We compute the densities of states near the Fermi level of 8 crystals of space group Cm with revTPSS, using VASP 6.6.1, and collect the results in the table. A relaxation with r2SCAN precedes these calculations and fixes the structures. The mean atomic mass does not come from the calculations but follows from the formula.

<table>
<tr><th>crystal</th><th>DOS within 0.2 eV of the Fermi level (states/eV per atom)</th><th>mean atomic mass (u)</th></tr>
<tr><td>TaNbAs2</td><td>0.522</td><td>106</td></tr>
<tr><td>TaNbN2</td><td>0.261</td><td>75</td></tr>
<tr><td>TaNb2N3</td><td>0.073</td><td>68</td></tr>
<tr><td>TaMo2Si5Ge</td><td>0.303</td><td>65</td></tr>
<tr><td>NbMo2Si5Ge</td><td>0.310</td><td>55</td></tr>
<tr><td>TaV2N3</td><td>0.110</td><td>54</td></tr>
<tr><td>VMo2Si5Ge</td><td>0.340</td><td>51</td></tr>
<tr><td>SiGe4C5</td><td>0.122</td><td>38</td></tr>
</table>

We find no clear link between the density of states near the Fermi level and the mean atomic mass in this set. The density of states near the Fermi level ranges from 0.073 states/eV per atom for TaNb2N3 to 0.522 states/eV per atom for TaNbAs2. The mean density of states near the Fermi level reaches 0.148 states/eV per atom among the 3 crystals that contain nitrogen and 0.319 states/eV per atom among the rest.